The table lists the density of states near the Fermi level, lattice parameter a and density of 9 crystals of space group P6/mmm that contain silicon, which we calculate with PBEsol in GPAW.

```
crystal   DOS within 0.2 eV of the Fermi level (states/eV per atom)   a (Å)  density (g/cm³)
LaNi2Si3                                                      0.471  5.1911             6.35
SrSi2                                                         0.577  4.1105             3.58
Si2Sn                                                         0.545  4.1782             4.96
NaRu3Si2                                                      1.014  5.4655             6.68
YMg3Si2                                                       0.462  5.7128             2.99
LaIr3Si2                                                      0.317  5.5930            12.88
LaZn3Si2                                                      0.446  5.5522             6.13
NbSi2                                                         0.503  4.3597             5.71
YAg3Si2                                                       0.402  5.5488             7.14
```

The density of states near the Fermi level and the lattice parameter a tend to run in opposite directions: where the density of states near the Fermi level is higher, the lattice parameter a is usually smaller. NaRu3Si2 departs from this tendency. Its density of states near the Fermi level is higher than that of Si2Sn (1.014 states/eV per atom against 0.545 states/eV per atom), but its lattice parameter a is larger (5.4655 Å against 4.1782 Å). YMg3Si2 and YAg3Si2 contradict the tendency too. The density of states near the Fermi level is 0.462 states/eV per atom for YMg3Si2 and 0.402 states/eV per atom for YAg3Si2, so YMg3Si2 has the higher density of states near the Fermi level, yet the lattice parameter a of YMg3Si2, at 5.7128 Å, is larger than the value of 5.5488 Å for YAg3Si2.